### Band gap, electron affinity and ionisation energy of single layers

The following data cover 13 single layers. For each crystal they give the band gap, electron affinity and ionisation energy, calculated with PBEsol in VASP 6.6.1.

```
crystal        band gap (eV)  electron affinity (eV)  ionisation energy (eV)
K2O                     0.63                   1.095                    1.73
MgCdBr4                 3.43                   3.710                    7.14
WMo2Te2S4               1.47                   3.720                    5.19
AlPS4                   2.11                   4.080                    6.19
WMo3S8                  1.80                   4.085                    5.88
NaAlI4                  1.77                   4.109                    5.88
AlGa3In4Se2S6           2.05                   4.159                    6.21
CuSbBr4                 0.56                   4.259                    4.82
As4Se5S                 0.67                   4.601                    5.27
Cr2BrClO2               0.55                   4.772                    5.32
Bi6TeSe3S5              0.91                   5.058                    5.97
ZrTiSn2Se8              0.39                   5.465                    5.85
MoO2                    0.99                   5.690                    6.68
```

Of the crystals listed, MgCdBr4 has the largest band gap, at 3.43 eV. The smallest band gap belongs to ZrTiSn2Se8, at 0.39 eV. The data show a tendency for the band gap and the ionisation energy to move together. A crystal with a larger band gap mostly has a higher ionisation energy. One exception concerns K2O and ZrTiSn2Se8. Of the two, K2O has the larger band gap, at 0.63 eV compared with 0.39 eV. Its ionisation energy of 1.73 eV is nevertheless lower than the 5.85 eV found for ZrTiSn2Se8. Crystals that contain aluminium number 3 in this table. Their mean band gap is 1.98 eV, compared with 1.14 eV for the others.